We calculated the band gap and effective electron mass of 8 crystals of space group Cmcm. The method was PBE. The calculations ran in CP2K. Before these calculations, all structures were relaxed with PBEsol. Note the difference between the columns. The mean atomic mass follows from the formula, not from the calculations.

```
crystal   band gap (eV)  mean atomic mass (u)  electron mass (mₑ)
Al2SnO5            3.31                 31.58                 0.4
RbKHgO2            2.22                 71.43                 0.8
LiBF4              8.61                 15.62                 0.7
Li2SO4             6.26                 15.71                 0.7
TaCuO3             1.25                 58.50                 1.6
Li2TeO4            2.30                 29.35                 0.6
NaBF4              8.00                 18.30                 0.6
RbY2CuS4           0.91                 56.88                 0.7
```

LiBF4 has the largest band gap, with 8.61 eV. RbY2CuS4 has the smallest, with 0.91 eV. The mean atomic mass and the band gap tend to move in opposite directions. There may be exceptions. The tendency does not hold for RbKHgO2 and RbY2CuS4. The mean atomic mass of RbKHgO2 is 71.43 u, that of RbY2CuS4 is 56.88 u. The band gap of RbKHgO2 is 2.22 eV, that of RbY2CuS4 is 0.91 eV, so it is larger for RbKHgO2.